## Table of density, shear modulus and transverse speed of sound for crystals of two elements

Calculated values of density, shear modulus and transverse speed of sound are given for 12 crystals of two elements. All calculations were carried out in VASP at the PBE level.

\begin{tabular}{lrrr}
\hline
crystal & density (g/cm³) & shear modulus (GPa) & transverse speed of sound (km/s) \\
\hline
ScAl2 (cubic Laves) & 3.01 & 69 & 4.8 \\
SiGe (wurtzite) & 3.82 & 56 & 3.8 \\
SiSn (wurtzite) & 4.37 & 37 & 2.9 \\
TaSi (Cmmm) & 10.96 & 88 & 2.8 \\
MgTe (rock salt) & 4.74 & 31 & 2.6 \\
NaS (P-62m) & 2.00 & 13 & 2.5 \\
CaCu5 (P6/mmm) & 6.43 & 40 & 2.5 \\
CuO (rock salt) & 6.90 & 34 & 2.2 \\
GaPt3 (Cu3Au type) & 17.76 & 80 & 2.1 \\
Ge3Pb (Cmcm) & 6.19 & 25 & 2.0 \\
PbF2 (fluorite) & 7.56 & 23 & 1.7 \\
PtBi2 (I4/mmm) & 13.19 & 14 & 1.0 \\
\hline
\end{tabular}

Crystals with a higher density tend to have a lower transverse speed of sound. Against this tendency, the transverse speed of sound of TaSi (2.8 km/s) is higher than that of Ge3Pb (2.0 km/s), even though the density of TaSi (10.96 g/cm³) is higher than that of Ge3Pb (6.19 g/cm³). Of all entries, GaPt3 has the highest density, at 17.76 g/cm³, and NaS the lowest, at 2.00 g/cm³.